# Results for films with (10-10) faces that contain arsenic: surface energy and mean nearest-neighbour distance

Listed here are the surface energy and mean nearest-neighbour distance of 14 films with (10-10) faces that contain arsenic, as obtained from PET-OMat-S calculations run in UPET 0.3.1.

```
crystal,crystal structure,film,surface energy (J/m²),mean nearest-neighbour distance (Å)
InAs(10-10),wurtzite,14.9 Å,0.39,2.6559
Al3Ga3Sb3As2P(10-10),P31m,12.5 Å,0.43,2.4924
Li3Sc2AlAs3I3(10-10),P31m,6.0 Å,0.46,2.6146
Ga5InAs3P3(10-10),P31m,18.1 Å,0.47,2.4200
Al3In3SbAs3P2(10-10),P31m,12.4 Å,0.48,2.4782
CoAuAs2(10-10),P-3m1,13.3 Å,0.57,2.4349
AlAs(10-10),wurtzite,10.5 Å,0.63,2.4419
SrAs(10-10),P-62m,14.3 Å,0.69,2.8407
CaAs(10-10),P-62m,11.3 Å,0.81,2.8018
Ca3Ag3SbAs2(10-10),P-62m,6.2 Å,0.83,2.7725
NbMnAs2(10-10),P-3m1,9.3 Å,0.95,2.5135
VMoAs2(10-10),P-3m1,8.6 Å,1.12,2.4644
Hf3As2S3(10-10),P-62m,6.2 Å,1.44,2.4453
ZrRuAs(10-10),P-62m,17.0 Å,1.84,2.5993
```

We see no clear connection between the mean nearest-neighbour distance and the surface energy of these crystals. Of the crystals in the table, SrAs(10-10) has the largest mean nearest-neighbour distance (2.8407 Å) and Ga5InAs3P3(10-10) the smallest (2.4200 Å). Al3In3SbAs3P2(10-10) and VMoAs2(10-10) have nearly the same mean nearest-neighbour distance (2.4782 Å and 2.4644 Å) but clearly different surface energy (0.48 J/m² and 1.12 J/m²).